**Computed maximum shift of a host atom and outward shift of the neighbours in molybdenum vacancies in crystals that contain tellurium**

I ran rev-vdW-DF2 calculations in Quantum ESPRESSO 7.5 for 6 molybdenum vacancies in crystals that contain tellurium. The table gives the resulting maximum shift of a host atom and outward shift of the neighbours for each of them.

```
crystal      crystal structure                                                                defect  max. shift of a host atom (Å)  mean outward shift of neighbours (Å)
MoTeSe                   P-6m2                           Mo vacancy (next to 6 Te), cell of 23 atoms                           0.10                                -0.098
Mo2Te3S                   P3m1                           Mo vacancy (next to 6 Te), cell of 23 atoms                           0.10                                -0.094
TiMo3Te6Se2               P3m1                            Mo vacancy (site 3 of 3), cell of 35 atoms                           0.10                                -0.084
NbMoTe2Se2               P-6m2                                          Mo vacancy, cell of 23 atoms                           0.08                                -0.072
MoTe2                 P6_3/mmc  Mo vacancy, +1% biaxial strain in the (0001) plane, cell of 23 atoms                           0.07                                -0.054
TiMoTe2Se2               P-6m2                                          Mo vacancy, cell of 23 atoms                           0.05                                 0.027
```

Crystals with a larger maximum shift of a host atom mostly have a smaller outward shift of the neighbours.